For 12 films with (110) faces that contain sulfur, we calculate the mean nearest-neighbour distance, band gap and electron affinity with r2SCAN, running the calculations in VASP, and collect the results in the table below.

```
crystal            crystal structure                   film  mean nearest-neighbour distance (Å)  band gap (eV)  electron affinity (eV)
ZrSeS(110)                      Imma                  8.0 Å                               2.5308            0.8                   5.095
CuInS2(110)                    I-42d                  7.8 Å                               2.2974            1.0                   4.232
HgS(110)                 zinc blende                  8.3 Å                               2.4873            1.0                   4.782
ZnCu2GeSe2S2(110)             Pmn2_1                 10.0 Å                               2.2772            1.3                   3.761
PbS(110)                   rock salt                 12.5 Å                               2.7599            1.4                   3.255
Cd2SeS(110)                        –  9 Å, S at the surface                               2.5367            1.8                   4.352
SnS2(110)                      I-42d                  9.7 Å                               2.3520            2.0                   4.803
AgGaS2(110)                    I-42d                  8.2 Å                               2.2970            2.1                   4.055
SrS(110)                   rock salt                 16.9 Å                               2.9561            2.5                   1.794
Mg2SeS(110)                   P4/mmm                  8.0 Å                               2.5990            3.0                   2.787
AlCuS2(110)                    I-42d                  3.7 Å                               2.2037            3.1                   2.986
Li2S(110)               antifluorite                  6.0 Å                               2.3972            3.7                   1.876
```

Sort the crystals by band gap, and their electron affinities mostly run the other way. With a band gap of 2.0 eV, SnS2(110) outranks CuInS2(110) at 1.0 eV. Its electron affinity, however, comes out larger: 4.803 eV for SnS2(110) against 4.232 eV for CuInS2(110). Another exception involves Cd2SeS(110) and ZnCu2GeSe2S2(110). The band gap of Cd2SeS(110) is larger, at 1.8 eV compared with 1.3 eV, but its electron affinity is larger: 4.352 eV versus 3.761 eV.